The table lists the density and volume per atom of 11 crystals that contain sulfur, as calculated with MACE-MPA-0+D3(BJ) in MACE. The mean atomic masses are obtained from the formulas, not from the calculations.

| crystal | mean atomic mass (u) | density (g/cm³) | volume per atom (Å³) |
|---|---|---|---|
| Li4Nb4SO7 (Cm) | 33.96 | 5.35 | 10.55 |
| ZrTi3S2O6 (C2/m) | 32.91 | 4.26 | 12.82 |
| Mo2SeS3 (Pmc2_1) | 61.18 | 5.55 | 18.30 |
| WMoSe2S2 (P-6m2) | 83.64 | 7.22 | 19.24 |
| ZrHfS6 (Pm) | 57.76 | 4.74 | 20.23 |
| Zn4TeS3 (P-43m) | 60.66 | 4.65 | 21.68 |
| WMoTe2SeS (P3m1) | 107.67 | 8.22 | 21.76 |
| Bi2Se2S (R-3m) | 121.59 | 7.42 | 27.23 |
| In8Se5S3 (Cm) | 88.10 | 5.02 | 29.15 |
| In8TeSe4S3 (P3m1) | 91.14 | 5.10 | 29.66 |
| In4TeSe2S (Pm) | 97.11 | 5.27 | 30.58 |

In most cases, the crystals with a larger volume per atom are also those with a higher mean atomic mass. One exception concerns ZrHfS6 and Mo2SeS3. The volume per atom is larger for ZrHfS6 (20.23 Å³) than for Mo2SeS3 (18.30 Å³), while the mean atomic mass of ZrHfS6, at 57.76 u, is lower than that of Mo2SeS3, at 61.18 u. The tendency is also not followed by Zn4TeS3 relative to WMoSe2S2. At 21.68 Å³, the volume per atom of Zn4TeS3 is larger than that of WMoSe2S2 (19.24 Å³), whereas the mean atomic mass of Zn4TeS3, at 60.66 u, is lower than that of WMoSe2S2, at 83.64 u. Although the volume per atom of Zn4TeS3 (21.68 Å³) is close to that of WMoTe2SeS (21.76 Å³), their mean atomic mass differs clearly: 60.66 u against 107.67 u. For the 3 crystals that contain indium, the volume per atom averages 29.80 Å³. The other crystals average 18.98 Å³.